### Results for crystals of space group P4/mmm that contain copper: c-axis Drude plasma energy and longitudinal speed of sound

For 7 crystals of space group P4/mmm that contain copper I calculated the c-axis Drude plasma energy and longitudinal speed of sound with PBEsol, using the unnamed plane-wave code, and the following table sets out the results.

| crystal | c-axis Drude plasma energy (eV) | longitudinal speed of sound (km/s) |
|---|---|---|
| La2CuAu | 4.61 | 3.1 |
| Y3Zn2Cu | 3.13 | 4.4 |
| CuIr2W | 6.11 | 5.0 |
| Ti2CuRh | 3.16 | 5.5 |
| NiCu | 5.30 | 5.6 |
| Ti2GaCu | 3.37 | 5.7 |
| Al3Cu2Ru | 4.35 | 6.4 |

If we sort the table by longitudinal speed of sound, La2CuAu comes at one end with 3.1 km/s and Al3Cu2Ru at the other with 6.4 km/s. In this set, the longitudinal speed of sound and the c-axis Drude plasma energy appear to vary independently of each other. The longitudinal speed of sound hardly separates NiCu from Ti2GaCu, at 5.6 km/s and 5.7 km/s, while the c-axis Drude plasma energy does, at 5.30 eV and 3.37 eV.